# Density, volume per atom and minimum direct gap for crystals that contain phosphorus

The table below lists the density, volume per atom and minimum direct gap of 13 crystals that contain phosphorus, calculated with LDA in CP2K 2026.2. No calculation is needed for the mean atomic mass, which is determined by the formula.

\begin{tabular}{lrrrr}
\hline
crystal & density (g/cm³) & volume per atom (Å³) & minimum direct gap (eV) & mean atomic mass (u) \\
\hline
Ga3In2As3P2 (Imm2) & 5.2 & 23.226 & 0.237 & 73 \\
CaCd2P2 (P-3m1) & 5.1 & 21.175 & 0.839 & 65 \\
Ga3As2P (P3m1) & 5.1 & 21.345 & 0.732 & 65 \\
Al2Ga2As3P (R3m) & 4.3 & 21.667 & 1.148 & 56 \\
Ga6AsP5 (Pmm2) & 4.5 & 20.105 & 1.359 & 54 \\
Al6Sb2AsP3 (P3m1) & 3.4 & 22.998 & 0.637 & 48 \\
MgGeP2 (I-42d) & 3.1 & 21.457 & 1.446 & 40 \\
Al4AsP3 (P3m1) & 2.8 & 20.566 & 2.001 & 34 \\
Al6AsP5 (P-4m2) & 2.7 & 20.371 & 1.389 & 33 \\
AlBPN (R3m) & 3.1 & 11.176 & 1.776 & 21 \\
AlPO4 (P6\_422) & 2.4 & 14.011 & 5.520 & 20 \\
AlB5P3N3 (Amm2) & 2.4 & 12.323 & 0.407 & 18 \\
B3PN2 (Imm2) & 3.4 & 7.488 & 0.642 & 15 \\
\hline
\end{tabular}

There is a tendency for the volume per atom to be larger where the mean atomic mass is higher. Compared with Al6Sb2AsP3, CaCd2P2 has the higher mean atomic mass (65 u against 48 u), but its volume per atom, 21.175 Å³, is smaller than the 22.998 Å³ of Al6Sb2AsP3.

Calculations of this kind do not show whether all of these crystals can be made. Some of them exist only on paper.